### Computed values of elastic constant C13, elastic constant C44, transverse speed of sound and density for crystals of three elements

The table lists the elastic constant C13, elastic constant C44, transverse speed of sound and density of 8 crystals of three elements, all calculated with SevenNet-0 in SevenNet.

| crystal | structure | C13 (GPa) | C44 (GPa) | transverse speed of sound (km/s) | density (g/cm³) |
|---|---|---|---|---|---|
| SrCaBi | I4/mmm | 16.7 | 7.4 | 1.38 | 5.03 |
| NaAgSn | P6_3/mmc | 31.9 | 9.4 | 1.61 | 6.18 |
| In2BAs3 | P3m1 | 42.3 | 13.0 | 1.70 | 5.42 |
| YCdPd | P-62m | 71.4 | 18.2 | 1.27 | 7.70 |
| Ba2NbO4 | I4/mmm | 61.4 | 33.4 | 2.55 | 6.10 |
| TaW2Mo | P4/mmm | 249.4 | 50.4 | 1.74 | 16.23 |
| Co8Si3Ge5 | R3 | 122.3 | 55.7 | 2.73 | 8.05 |
| Al2CoRu | P4/mmm | 168.2 | 73.0 | 2.82 | 7.00 |

Of the crystals in the table, TaW2Mo had the highest elastic constant C13, at 249.4 GPa, and SrCaBi the lowest, at 16.7 GPa. Where the elastic constant C44 was higher, the elastic constant C13 was usually higher too. One counterexample was Ba2NbO4, whose elastic constant C44 of 33.4 GPa was higher than that of YCdPd, at 18.2 GPa. Its elastic constant C13, 61.4 GPa, was nevertheless lower than the 71.4 GPa found for YCdPd.